### Table of calculated mean nearest-neighbour distance and minimum optical phonon frequency: crystals of three elements

We calculate the mean nearest-neighbour distance and minimum optical phonon frequency of 10 crystals of three elements with MACE-MPA-0, using MACE, and collect the values in the table below.

\begin{tabular}{lrrr}
\hline
crystal & structure & mean nearest-neighbour distance (Å) & min. optical phonon at Γ (cm⁻¹) \\
\hline
Al2Sn2O7 & C2/m & 1.82 & -169.13 \\
GaIn3N4 & P3m1 & 2.10 & 67.30 \\
GdScSi4 & I-4m2 & 2.52 & 30.49 \\
TiVSi2 & Pmmm & 2.56 & 115.29 \\
Ni3Ag2Sn2 & C2/m & 2.59 & 50.93 \\
TiNbSe4 & P-4m2 & 2.62 & 10.85 \\
Cd2PI & P3m1 & 2.64 & 29.10 \\
Mg4ZnSe5 & C2/m & 2.72 & 55.18 \\
Li6ZnCd & R-3m & 2.80 & 57.77 \\
Hg2Pb3Se5 & C2/m & 2.92 & -41.00 \\
\hline
\end{tabular}

Sorting by mean nearest-neighbour distance leaves the minimum optical phonon frequency without a recognizable pattern.

The phonon frequencies below follow the usual convention, in which a negative sign marks an imaginary frequency. An imaginary frequency indicates that the structure is not stable as it stands.